Density and Drude plasma energy for crystals of space group I4/mmm

Listed: 9 crystals of space group I4/mmm, with their density and Drude plasma energy from PBEsol calculations in VASP.

```
crystal  density (g/cm³)  Drude plasma energy (eV)
Ti2MoN3            6.808                      7.39
LaSi2              4.409                      5.08
VNi3               8.758                      3.87
ZrAl3              4.187                      4.58
Ni2Pt             14.323                      6.81
Fe2CoNi            8.838                      5.91
W2Mo3             14.054                      8.02
RbSe2              4.119                      2.86
AgPt2             17.808                      6.02
```

Range of the Drude plasma energy: from 2.86 eV for RbSe2 to 8.02 eV for W2Mo3. Crystals with a higher Drude plasma energy mostly have a higher density as well. This does not hold for Ti2MoN3 and Fe2CoNi. The Drude plasma energy of Ti2MoN3, 7.39 eV, exceeds the 5.91 eV of Fe2CoNi, but the density of Ti2MoN3 is lower: 6.808 g/cm³ against 8.838 g/cm³. The tendency fails for LaSi2 and VNi3 too: with 5.08 eV against 3.87 eV, LaSi2 has the higher Drude plasma energy, but with 4.409 g/cm³ against 8.758 g/cm³, its density is lower than that of VNi3. The Drude plasma energy of Fe2CoNi, 5.91 eV, is close to that of AgPt2, 6.02 eV. Their densities, 8.838 g/cm³ and 17.808 g/cm³, are not.